Calculations with r2SCAN in GPAW gave the effective electron mass, effective hole mass and minimum direct gap of 17 crystals of four elements. The table shows the results.

```
crystal     structure  electron mass (mₑ)  hole mass (mₑ)  minimum direct gap (eV)
HfTiSi2O8        Immm               0.911             1.8                      1.9
CaMg2CdS4          Cm               0.278             1.6                      3.1
ZnCd2WN4           Pc               0.741             1.3                      1.9
AlInCu2O4        P2/m               0.574             1.1                      1.5
SrTiAl2O6       I-42m               1.428             1.1                      2.0
ZrHfSnO6         P3m1               0.776             1.0                      3.7
ScAlGaN3         P3m1               0.500             0.7                      2.5
AlGa2Ag3S6       P31c               0.376             0.6                      1.7
MgWPb2O6        Fm-3m               1.013             0.5                      3.1
Y2Tl2S3O           Pm               0.652             0.4                      2.1
Hf2NiPtGe2      P-4m2               0.670             0.4                      0.7
Zn8TeSe3S4       P3m1               0.159             0.3                      0.8
AlB2SbP2         P3m1               0.337             0.3                      0.8
AlIn3Sb2P2       Amm2               0.062             0.3                      0.4
Cd5HgSe3S3       P3m1               0.100             0.3                      0.8
Pb7Te3Se3S         Cm               0.202             0.2                      0.8
Zn2SiGeSb4         Pc               0.225             0.1                      0.5
```

The smallest minimum direct gap belongs to AlIn3Sb2P2 (0.4 eV). The largest belongs to ZrHfSnO6 (3.7 eV). The effective hole mass and the minimum direct gap tend to rise together. A larger effective hole mass usually goes with a larger minimum direct gap. An exception is HfTiSi2O8. Its effective hole mass of 1.8 mₑ is larger than the 1.0 mₑ of ZrHfSnO6. Its minimum direct gap of 1.9 eV is smaller than the 3.7 eV of ZrHfSnO6. Among these crystals, 3 contain antimony. Their mean minimum direct gap is 0.6 eV. For the rest it is 1.9 eV. Some of these crystals exist only on paper. Calculations of this kind do not show which of them can be made.